The following table holds 11 films that contain barium together with their electron affinity, ionisation energy and minimum direct gap, all calculated by me with PBE0@PBE in GPAW 26.7.0. The geometries come from a prior relaxation with PBEsol.

```json
[
  {"crystal": "RbBa2PCl2(11-20)", "crystal structure": "P-6m2", "film": "4.5 Å", "electron affinity (eV)": 1.373, "ionisation energy (eV)": 3.82, "minimum direct gap (eV)": 2.46},
  {"crystal": "Ba2HfO4(001)", "crystal structure": "I4/mmm", "film": "6.7 Å", "electron affinity (eV)": 0.646, "ionisation energy (eV)": 5.25, "minimum direct gap (eV)": 4.70},
  {"crystal": "BaLiTeF(100)", "crystal structure": "P4/nmm", "film": "6.7 Å", "electron affinity (eV)": 1.708, "ionisation energy (eV)": 4.75, "minimum direct gap (eV)": 3.04},
  {"crystal": "Ba2PbO4(001)", "crystal structure": "I4/mmm", "film": "13.3 Å", "electron affinity (eV)": 2.126, "ionisation energy (eV)": 5.51, "minimum direct gap (eV)": 3.68},
  {"crystal": "BaS(110)", "crystal structure": "rock salt", "film": "6.8 Å", "electron affinity (eV)": 1.606, "ionisation energy (eV)": 4.50, "minimum direct gap (eV)": 2.90},
  {"crystal": "BaHfTe3(100)", "crystal structure": "Pnma", "film": "12.0 Å", "electron affinity (eV)": 3.734, "ionisation energy (eV)": 5.76, "minimum direct gap (eV)": 2.02},
  {"crystal": "Ba2HF3(11-20)", "crystal structure": "R3m", "film": "6.6 Å", "electron affinity (eV)": 0.416, "ionisation energy (eV)": 5.04, "minimum direct gap (eV)": 4.69},
  {"crystal": "BaHfS3(11-20)", "crystal structure": "P3m1", "film": "4.4 Å", "electron affinity (eV)": 1.811, "ionisation energy (eV)": 6.44, "minimum direct gap (eV)": 4.73},
  {"crystal": "BaSrO2(110)", "crystal structure": "P4/mmm", "film": "10.7 Å", "electron affinity (eV)": 0.684, "ionisation energy (eV)": 4.62, "minimum direct gap (eV)": 3.93},
  {"crystal": "BaCSNCl(010)", "crystal structure": "P2_1/m", "film": "9.2 Å", "electron affinity (eV)": 0.810, "ionisation energy (eV)": 6.76, "minimum direct gap (eV)": 6.04},
  {"crystal": "BaCaF4(11-20)", "crystal structure": "R-3m", "film": "8.3 Å", "electron affinity (eV)": 0.456, "ionisation energy (eV)": 8.66, "minimum direct gap (eV)": 8.20}
]
```

- The minimum direct gap is largest for BaCaF4(11-20), with 8.20 eV, and smallest for BaHfTe3(100), with 2.02 eV.
- In most cases, the crystal with the higher ionisation energy also has the larger minimum direct gap.
- I note an exception in BaHfTe3(100) and BaSrO2(110): BaHfTe3(100) has the higher ionisation energy (5.76 eV, against 4.62 eV for BaSrO2(110)), while its minimum direct gap of 2.02 eV is smaller than the 3.93 eV of BaSrO2(110).